Below you'll find elastic constant C13 and shear modulus for 8 crystals of three elements. These are calculated values. I used VASP with optB86b-vdW.

```
crystal,C13 (GPa),shear modulus (GPa)
ZrTaC2 (P4/mmm),108.76,205.23
Sc2AlN3 (P-3m1),94.86,155.09
TaMoC2 (P4/mmm),135.41,201.85
YScN2 (P4/mmm),88.25,139.32
GaAgSe2 (P-4m2),49.37,15.61
HgGeS (P3m1),14.36,6.37
GaAgTe2 (P-4m2),39.46,14.12
Sc2InN3 (P-3m1),98.16,122.35
```

There is a rough trend. A higher shear modulus mostly comes with a higher elastic constant C13. TaMoC2 and ZrTaC2 are a counterexample. With 205.23 GPa against 201.85 GPa, ZrTaC2 has the higher shear modulus. But its elastic constant C13 is lower: 108.76 GPa, against 135.41 GPa for TaMoC2. ZrTaC2 has the highest shear modulus, at 205.23 GPa. HgGeS has the lowest, at 6.37 GPa.